This table contains calculated volume per atom, formation energy and density for 8 crystals of space group C222 that contain lead. Method: PBEsol. Code: VASP 6.6.1. The mean atomic mass is fixed by the formula and does not depend on the calculations.

\begin{tabular}{lrrrr}
\hline
crystal & volume per atom (Å³) & formation energy (eV/atom) & mean atomic mass (u) & density (g/cm³) \\
\hline
TiPb2O6 & 23.685 & -1.335 & 62.0 & 4.349 \\
Sn9Pb3O16 & 17.420 & -1.256 & 69.5 & 6.625 \\
Si5Pb3 & 21.398 & 0.282 & 95.3 & 7.392 \\
Ge5Pb3 & 23.359 & 0.193 & 123.1 & 8.750 \\
In5Pb3 & 27.502 & 0.015 & 149.5 & 9.024 \\
Sn5Pb3 & 28.473 & 0.033 & 151.9 & 8.858 \\
AuPdPb4Sb4 & 26.371 & -0.053 & 161.9 & 10.196 \\
PdPtPb8 & 26.936 & -0.122 & 195.9 & 12.078 \\
\hline
\end{tabular}

PdPtPb8 has the highest density in the table, 12.078 g/cm³. The lowest is that of TiPb2O6, 4.349 g/cm³. A higher density mostly goes with a higher mean atomic mass in these crystals.

The trend does not hold for In5Pb3 relative to Sn5Pb3: density 9.024 g/cm³ against 8.858 g/cm³, mean atomic mass 149.5 u against 151.9 u. The crystal with the higher density thus has the lower mean atomic mass. The density of a crystal is the mean atomic mass over the volume per atom. For mass in u and volume in Å³, the factor 1.6605 converts the quotient to g/cm³. Replacing one element by the next heavier member of its group raises the density each time (Si5Pb3 7.392 g/cm³, Ge5Pb3 8.750 g/cm³, Sn5Pb3 8.858 g/cm³).